Listed below are 9 crystals of space group R3m together with their formation energy and mean nearest-neighbour distance, as calculated with SevenNet-0 using SevenNet. The mean atomic mass follows from the chemical formula, so it does not depend on the calculations.

```
crystal     formation energy (eV/atom)  mean nearest-neighbour distance (Å)  mean atomic mass (u)
Si3GeSnC3                       0.2584                                1.964                  39.0
AlInBiSb                       -0.0311                                2.769                 118.1
TiSiC2                         -0.2438                                1.939                  25.0
AlAuAsBr                       -0.3517                                2.431                  94.7
ZnCuSe2                        -0.3945                                2.427                  71.7
KAsCO                          -0.4485                                1.784                  35.5
CaZrNi2Sb2                     -0.7374                                2.640                  82.0
BaSnO2F2                       -2.3710                                2.230                  54.3
LaScSb2O6                      -2.3877                                2.043                  52.3
```

Crystals with a larger mean nearest-neighbour distance tend to have a higher mean atomic mass as well. TiSiC2 and KAsCO run against this tendency. TiSiC2 has the larger mean nearest-neighbour distance of the two (1.939 Å and 1.784 Å), while its mean atomic mass is lower (25.0 u and 35.5 u). With 2.769 Å, the mean nearest-neighbour distance of AlInBiSb is the largest in the table. That of KAsCO, 1.784 Å, is the smallest. Calculations of this kind do not show whether all of these crystals can be made, and some of them exist only on paper.